**Crystals that contain indium: densities of states near the Fermi level**

Calculations with VASP 6.6.1 at the LAK level furnish the densities of states near the Fermi level of the 9 crystals that contain indium collected in the following table. The crystal structures had previously been relaxed with r2SCAN. The mean atomic mass is not a result of the calculations but follows directly from the chemical formula.

```
crystal     structure  DOS within 0.2 eV of the Fermi level (states/eV per atom)  mean atomic mass (u)
GaIn4Sb4As       R-3m                                                      0.577                   109
InAuSn         I4/mmm                                                      0.412                   144
In2Ag2Au         Aea2                                                      0.367                   128
GaInAs2        P4/mmm                                                      0.343                    84
GaIn2Se3         Immm                                                      0.281                    89
ScAl2InAs4     P4/mmm                                                      0.271                    64
GaIn             Aem2                                                      0.201                    92
Ga2In2AsN3        R3m                                                      0.150                    61
InH2F          P4/mmm                                                      0.046                    34
```

At 0.577 states/eV per atom, the density of states near the Fermi level of GaIn4Sb4As is the highest in the table, whereas that of InH2F, at 0.046 states/eV per atom, is the lowest. Taken as a whole, the table shows the density of states near the Fermi level increasing with the mean atomic mass, albeit not in every case. The tendency does not hold for GaIn and GaInAs2. Although the mean atomic mass of GaIn is higher (92 u as against 84 u), its density of states near the Fermi level of 0.201 states/eV per atom is lower than the 0.343 states/eV per atom of GaInAs2.